Here we report the mean nearest-neighbour distance and surface energy for 12 films with (100) faces, all calculated with Stillinger-Weber using LAMMPS 22 Jul 2025.

| crystal | crystal structure | film | mean nearest-neighbour distance (Å) | surface energy (J/m²) |
|---|---|---|---|---|
| Cd5Te2S3(100) | I-4m2 | 8.8 Å | 2.61 | 0.722 |
| Cd5Se4S(100) | Imm2 | 8.7 Å | 2.58 | 0.803 |
| Cd3Se2S(100) | Imm2 | 8.6 Å | 2.56 | 0.820 |
| CdHg4S5(100) | Imm2 | 8.3 Å | 2.53 | 0.713 |
| CdHgS2(100) | Pmn2_1 | 8.5 Å | 2.53 | 0.790 |
| Zn3Te2S(100) | I-4m2 | 6.3 Å | 2.50 | 0.810 |
| ZnHgSe2(100) | Pna2_1 | 14.3 Å | 2.50 | 0.623 |
| Zn5Te2Se3(100) | Imm2 | 8.2 Å | 2.50 | 0.823 |
| Zn4CdSe4S(100) | Imm2 | 8.2 Å | 2.43 | 0.942 |
| ZnCd2S3(100) | C2 | 12.0 Å | 2.42 | 1.003 |
| Zn2CdSeS2(100) | I-4m2 | 9.9 Å | 2.41 | 0.995 |
| Zn2SeS(100) | Pmn2_1 | 7.8 Å | 2.38 | 1.044 |

As a rule, though not without exceptions, the surface energy is lower where the mean nearest-neighbour distance is larger. Cd5Se4S(100) and ZnHgSe2(100) run against this tendency: Cd5Se4S(100) has the larger mean nearest-neighbour distance (2.58 Å against 2.50 Å), yet its surface energy is higher (0.803 J/m² against 0.623 J/m²). The mean nearest-neighbour distance ranges from 2.38 Å for Zn2SeS(100) to 2.61 Å for Cd5Te2S3(100).